## Band gap and electron affinity, calculated for single layers

Using optB88-vdW in SIESTA 5.4.2, the band gap and electron affinity were calculated for 15 single layers, and the results are tabulated below. The geometries used were relaxed with PBE+D3(BJ) in advance.

```
crystal	band gap (eV)	electron affinity (eV)
Hg2GeO4	2.609	4.1
Sc2Te2Se	0.225	5.1
BiSbTeSe2	0.982	4.8
MoSeS	1.605	4.2
ZrSnS4	0.176	6.4
HfSn3Se8	0.271	5.9
BiSbTe3	0.943	4.3
Zr3HfS8	1.055	5.4
SnS2	1.491	5.4
WMo2S6	1.717	4.4
In2SeS	1.760	4.6
Pt2Se3S	0.246	4.7
HfS3	1.066	4.9
SnP2S6	1.235	4.9
LaYI2O2	3.587	2.8
```

On the whole, the electron affinity falls as the band gap rises. Compare SnS2 with Pt2Se3S: the band gap is 1.491 eV against 0.246 eV, so larger for SnS2, while the electron affinity of SnS2 is larger, 5.4 eV against 4.7 eV. SnP2S6 and BiSbTe3 also run against the tendency. The band gap of SnP2S6 is larger (1.235 eV versus 0.943 eV), but its electron affinity is larger than that of BiSbTe3 (4.9 eV versus 4.3 eV). Values of band gap range from 0.176 eV for ZrSnS4 to 3.587 eV for LaYI2O2.